# Calculated density, shear modulus and volume per atom for crystals of space group Cm

For 9 crystals of space group Cm, density, shear modulus and volume per atom were calculated with SevenNet-0+D3(BJ), using SevenNet. The table gives the results.

| crystal | density (g/cm³) | shear modulus (GPa) | volume per atom (Å³) |
|---|---|---|---|
| La2SiGeO7 | 4.839 | 29.93 | 15.3 |
| In2SiGeO7 | 5.258 | 47.91 | 12.7 |
| Sc2SiGeO7 | 3.774 | 56.31 | 12.1 |
| Al3Tl3TeSe5 | 5.922 | 11.75 | 28.4 |
| Y2SiGeO7 | 4.284 | 47.68 | 13.8 |
| Al2In4AsPN4 | 5.405 | 25.61 | 17.3 |
| Li3PSeS3 | 2.446 | 5.96 | 19.3 |
| Ti2Si2SN4O | 3.285 | 57.22 | 12.9 |
| Bi4TeSe5 | 7.686 | 12.03 | 29.3 |

Ti2Si2SN4O has the highest shear modulus in the table, 57.22 GPa. Li3PSeS3 has the lowest, 5.96 GPa. Volume per atom and shear modulus tend to move in opposite directions. A larger volume per atom usually comes with a lower shear modulus.

The tendency does not always hold. For Bi4TeSe5, the volume per atom is larger than for Li3PSeS3 (29.3 Å³ against 19.3 Å³), and still its shear modulus is higher (12.03 GPa against 5.96 GPa). Only one element changes in the series Sc2SiGeO7 56.31 GPa, Y2SiGeO7 47.68 GPa, La2SiGeO7 29.93 GPa. The shear modulus falls at every step down the group. Split the table into the 3 crystals that contain selenium and the rest. The mean shear modulus is 9.91 GPa in the first group and 44.11 GPa in the second.